## Formation energy and volume per atom in crystals that contain gold

For 12 crystals that contain gold I give here the formation energy and volume per atom. The values come from my own calculations with r2SCAN+D3(BJ), run in VASP. The mean atomic mass in the table is not a result of the calculations. It follows directly from the formula.

| crystal | mean atomic mass (u) | formation energy (eV/atom) | volume per atom (Å³) |
|---|---|---|---|
| ZnAu2SiH8 (P3m1) | 41 | 0.442 | 13.49 |
| AlAuF4 (Cmmm) | 50 | −2.591 | 13.74 |
| InAuF4 (Cmmm) | 65 | −1.863 | 16.70 |
| AuBiF4 (Cmmm) | 80 | −1.667 | 18.65 |
| ScAuIN (R3m) | 96 | −0.658 | 18.91 |
| GaAuIN (R3m) | 102 | 0.153 | 21.14 |
| BaAu5 (P6/mmm) | 187 | −0.468 | 21.89 |
| LiAuSb (P4_222) | 109 | −0.244 | 21.93 |
| GaAuTeSe (R3m) | 118 | −0.133 | 25.32 |
| K3Au3Sb2 (R-3m) | 119 | −0.527 | 29.50 |
| RbK2Au3Sb2 (R3m) | 125 | −0.514 | 30.68 |
| Rb3Au3Sb2 (R-3m) | 136 | −0.528 | 32.45 |

The volume per atom ranges from 13.49 Å³ for ZnAu2SiH8 to 32.45 Å³ for Rb3Au3Sb2. A larger volume per atom mostly goes with a higher mean atomic mass in this table.

K3Au3Sb2 has a larger volume per atom than BaAu5 (29.50 Å³ against 21.89 Å³), yet its mean atomic mass is lower: 119 u against 187 u. Averaged over the 4 crystals that contain antimony, the volume per atom comes to 28.64 Å³, against 18.73 Å³ for the rest.